Crystals that contain lanthanum: net spin moment per atom and density of states near the Fermi level

Listed below are 16 crystals that contain lanthanum with their net spin moment per atom and density of states near the Fermi level. The values were calculated in Quantum ESPRESSO at the PBEsol level. The column of mean atomic mass was derived from the formulas alone.

```
crystal             mean atomic mass (u)  net moment per atom (μB)  DOS within 0.2 eV of the Fermi level (states/eV per atom)
La2TiCoO6 (P4/mmm)                  48.1                      0.04                                                      0.170
La2TiFeO6 (Fm-3m)                   47.8                      0.40                                                      0.254
KLaHfRuO6 (F-43m)                   55.4                      0.20                                                      0.261
La2ScRuO6 (P4/mmm)                  52.0                      0.07                                                      0.328
La2AlRuO6 (P4/mmm)                  50.2                      0.04                                                      0.339
LaCrAsO (P4/nmm)                    70.5                      0.57                                                      0.356
La2AlRuO6 (Fm-3m)                   50.2                      0.07                                                      0.397
LaCoSi (P4/nmm)                     75.3                      0.10                                                      0.521
LaMnPO (P4/nmm)                     60.2                      0.33                                                      0.574
La2CrNiO6 (R-3)                     48.5                      0.40                                                      0.583
La2VCrO6 (R-3)                      47.7                      0.50                                                      0.622
KLaCo2O6 (P4/mmm)                   39.2                      0.50                                                      0.648
NaLaRu2O6 (P4/mmm)                  46.0                      0.07                                                      0.676
LaMn2Ni3 (P6/mmm)                   70.8                      1.27                                                      0.793
LaCrSi (P4/nmm)                     73.0                      0.86                                                      0.800
LaMn2Ag3 (P6/mmm)                   95.4                      1.20                                                      0.823
```

A mean net spin moment per atom of 0.93 μB was found for the 3 crystals that contain manganese, compared with 0.29 μB for the remaining ones. In most cases, a larger net spin moment per atom went with a higher density of states near the Fermi level. LaCrAsO and NaLaRu2O6 went against this. With a net spin moment per atom of 0.57 μB, LaCrAsO exceeded NaLaRu2O6, at 0.07 μB, yet the density of states near the Fermi level of LaCrAsO was 0.356 states/eV per atom and thus lower than the 0.676 states/eV per atom of NaLaRu2O6. Calculations of this kind did not show whether all of these crystals can be made, and some of them exist only on paper.